This section records the elastic constant C33, lattice parameter c, elastic constant C13 and effective hole mass calculated for 6 crystals of space group I-42d. All values came from LDA calculations carried out in SIESTA.

```
crystal  C33 (GPa)   c (Å)  C13 (GPa)  hole mass (mₑ)
MgSiAs2      71.68  10.568         56            0.22
MgSiN2      185.97   7.838        157            1.38
AgGaS2       87.98  10.447         68            0.36
AlAuTe2      75.17  12.170         55            0.11
NaAlSe2      25.82   9.050         29            0.52
NaAlTe2      18.99   9.895         23            0.43
```

Sorted by lattice parameter c, the crystals appeared in exactly the reverse order to that obtained when sorted by effective hole mass. Of the crystals in the table, MgSiN2 had the largest effective hole mass, at 1.38 mₑ, and AlAuTe2 the smallest, at 0.11 mₑ.